Effective electron mass and effective hole mass for a set of single layers

This table holds calculated effective electron mass and effective hole mass for 12 single layers. The calculations used PBEsol and were run in FLEUR. Relaxation of the structures was done earlier with PBE, not with the method used here.

\begin{tabular}{lrr}
\hline
crystal & electron mass (mₑ) & hole mass (mₑ) \\
\hline
PtO2 & 1.53 & 2.451 \\
SbI3 & 0.48 & 1.661 \\
AlN & 0.47 & 1.484 \\
MoS2 & 0.44 & 2.796 \\
HfS2 & 0.42 & 0.246 \\
ZrPtSe2S2 & 0.41 & 0.707 \\
MgCl2 & 0.39 & 0.988 \\
LaSnSbTe4 & 0.31 & 0.281 \\
YSnSbTe4 & 0.22 & 0.214 \\
ScSnSbTe4 & 0.19 & 0.193 \\
BiSbS3 & 0.15 & 1.465 \\
BiSbTe3 & 0.09 & 0.475 \\
\hline
\end{tabular}

Of all crystals listed, MoS2 has the largest effective hole mass (2.796 mₑ) and ScSnSbTe4 the smallest (0.193 mₑ). A larger effective electron mass tends to go with a larger effective hole mass. This is a tendency, not a strict rule. HfS2 and BiSbS3 go against this tendency. HfS2 has the larger effective electron mass of the two (0.42 mₑ against 0.15 mₑ). Yet its effective hole mass is smaller: 0.246 mₑ against 1.465 mₑ.